**Results for films that contain chlorine, density of states near the Fermi level and work function**

The table below lists density of states near the Fermi level and work function for 10 films that contain chlorine, all calculated with PBE in GPAW 26.7.0.

| crystal | crystal structure | film | DOS within 0.2 eV of the Fermi level (states/eV per atom) | work function (eV) |
|---|---|---|---|---|
| Pd3Te4Cl2(10-10) | – | 11 Å, Cl at the surface | 0.329 | 5.95 |
| Ni4As2ICl(11-20) | – | 8 Å, Cl at the surface | 0.777 | 5.22 |
| V2Cl(001) | C222 | 11.5 Å | 1.704 | 4.52 |
| Tl2WCl6(111) | Fm-3m | 11.6 Å | 1.263 | 4.49 |
| K2WCl6(111) | Fm-3m | 11.5 Å | 1.313 | 4.17 |
| Ti2H3Cl(111) | – | 10 Å, Cl at the surface | 0.499 | 3.83 |
| Ti3H4Cl2(101) | – | 8 Å, Cl at the surface | 0.424 | 3.83 |
| Ti2NCl(11-20) | P-6m2 | 7.5 Å | 0.804 | 3.31 |
| Cs2TaCl6(111) | Fm-3m | 6.1 Å | 1.069 | 3.21 |
| BaHfCCl(11-20) | R3m | 3.6 Å | 0.512 | 2.12 |

Comparing density of states near the Fermi level with work function across the table, I don't see a clear pattern. For BaHfCCl(11-20) the work function is 2.12 eV, the smallest in the set, whereas Pd3Te4Cl2(10-10) reaches 5.95 eV, the largest.